A table of formation energy, lattice parameter a and band gap for crystals with the half-Heusler structure

The table gives calculated formation energy, lattice parameter a and band gap for 8 crystals with the half-Heusler structure. The calculations were done in VASP at the r2SCAN level.

```
crystal  formation energy (eV/atom)  a (Å)  band gap (eV)
NbRhSn                      −0.5787  6.169          0.878
NaSrSb                      −0.9795  7.640          2.008
HfInAu                      −0.5202  6.422          0.502
InPtSn                      −0.5705  6.429          0.000
LiInGe                      −0.3260  6.322          0.000
InAgAu                      −0.1146  6.431          0.000
TiPdSi                      −0.7087  5.847          0.881
TaIrSn                      −0.6309  6.198          1.180
```

For the 4 crystals in the table that contain indium, the mean band gap comes to 0.126 eV. For all the others it is 1.237 eV. Crystals with a larger band gap mostly have a lower formation energy. One case that goes against this is HfInAu compared with InPtSn. With a band gap of 0.502 eV against 0.000 eV, HfInAu has the larger band gap, but its formation energy of −0.5202 eV/atom is higher than the −0.5705 eV/atom of InPtSn.